## Results for crystals with the rock-salt structure: longitudinal speed of sound, bulk modulus and lattice parameter a

The table below covers 12 crystals with the rock-salt structure. Its columns give the longitudinal speed of sound, bulk modulus and lattice parameter a. None of these values was measured. They come from SevenNet-l3i5 calculations in SevenNet 0.13.0.

| crystal | longitudinal speed of sound (km/s) | bulk modulus (GPa) | a (Å) |
|---|---|---|---|
| InSe | 3.4 | 47.01 | 5.94 |
| InS | 3.7 | 47.28 | 5.65 |
| SnS | 4.2 | 58.12 | 5.84 |
| MgS | 7.0 | 72.62 | 5.23 |
| LaS | 4.7 | 83.42 | 5.88 |
| InC | 4.4 | 125.09 | 4.84 |
| InN | 5.7 | 153.60 | 4.71 |
| YN | 7.2 | 155.22 | 4.92 |
| ZnO | 6.2 | 171.64 | 4.34 |
| GaN | 6.9 | 209.27 | 4.27 |
| HfN | 5.5 | 259.49 | 4.54 |
| AlN | 11.1 | 268.60 | 4.06 |

The highest longitudinal speed of sound belongs to AlN (11.1 km/s). The lowest longitudinal speed of sound belongs to InSe (3.4 km/s). Crystals with a higher longitudinal speed of sound tend to have a higher bulk modulus as well. The tendency does not always hold. For MgS the longitudinal speed of sound is 7.0 km/s, for HfN it is 5.5 km/s. The bulk modulus of MgS is 72.62 GPa, which is lower than the 259.49 GPa of HfN.